# Crystals of four elements: net spin moment per atom, formation energy and volume per atom

For 8 crystals of four elements, the net spin moment per atom, formation energy and volume per atom were calculated with PBE+U in VASP and collected in the table below. The mean atomic mass came from the formula alone and needed no calculation.

```
crystal     structure  net moment per atom (μB)  mean atomic mass (u)  formation energy (eV/atom)  volume per atom (Å³)
Ca4GdB3O10         Cm                       0.4                  28.3                      -3.387                 12.84
Ca3GdCoO6        R-3c                       0.6                  39.3                      -2.942                 12.62
Sr2FeRuO6      I4/mmm                       0.0                  42.8                      -2.336                 12.43
VTlPO4           C2/c                       0.0                  50.0                      -2.295                 16.10
CsGdMgS3         Cmcm                       0.0                  68.4                      -1.929                 29.79
KMn2Se2O10       C2/m                       0.5                  31.1                      -1.515                 15.43
Cs3K3FeO4      P6_3mc                       0.0                  57.8                      -1.291                 29.29
MnCuHgO4         Cmcm                       0.3                  54.7                      -0.958                 13.71
```

A larger net spin moment per atom mostly went together with a lower mean atomic mass. Compared with Ca4GdB3O10, Ca3GdCoO6 had a larger net spin moment per atom, 0.6 μB against 0.4 μB, but a higher mean atomic mass, 39.3 u against 28.3 u, contrary to the tendency.